For 11 point defects in crystals that contain oxygen, the outward shift of the neighbours and gap between filled and empty levels were calculated with PBE using the unnamed code. The values are given below.

```
crystal          crystal structure                                               defect  mean outward shift of neighbours (Å)  gap between filled and empty levels (eV)
Ti3O                         P-31c            O vacancy (site 2 of 2), cell of 47 atoms                                  0.01                                     0.000
AlInCu2O4                    P-3m1  O vacancy (next to 3 Al and 1 Cu), cell of 31 atoms                                 -0.10                                     0.552
NaMnO2                        P2/c                         Mn vacancy, cell of 31 atoms                                  0.17                                     0.000
Ba2CaMoO6                     I4/m                         Ba vacancy, cell of 39 atoms                                  0.13                                     0.000
SnO2                      P4_2/nmc                          O vacancy, cell of 23 atoms                                 -0.24                                     1.076
Li4Nb3Mn3Te2O16                 Cm    Mn-on-Li antisite (site 4 of 4), cell of 28 atoms                                 -0.01                                     0.025
ZnO                       wurtzite                          O vacancy, cell of 35 atoms                                 -0.18                                     1.571
ZrHfTi2O8                      I-4            O vacancy (site 2 of 2), cell of 23 atoms                                 -0.12                                     0.540
ZrHf3O8                      I-42m    Zr-on-Hf antisite (site 2 of 2), cell of 48 atoms                                  0.01                                     4.388
Lu2TaNbO8                       P2           Lu vacancy (site 1 of 2), cell of 23 atoms                                  0.17                                     0.072
CaCrO4                    I4_1/amd                          O vacancy, cell of 35 atoms                                  0.32                                     0.000
```

A larger gap between filled and empty levels mostly goes together with a smaller outward shift of the neighbours in this table. An exception is found for the Zr-on-Hf antisite in ZrHf3O8 and the O vacancy in ZrHfTi2O8: the Zr-on-Hf antisite in ZrHf3O8 has the larger gap between filled and empty levels of the two (4.388 eV against 0.540 eV), yet its outward shift of the neighbours is larger (0.01 Å against -0.12 Å).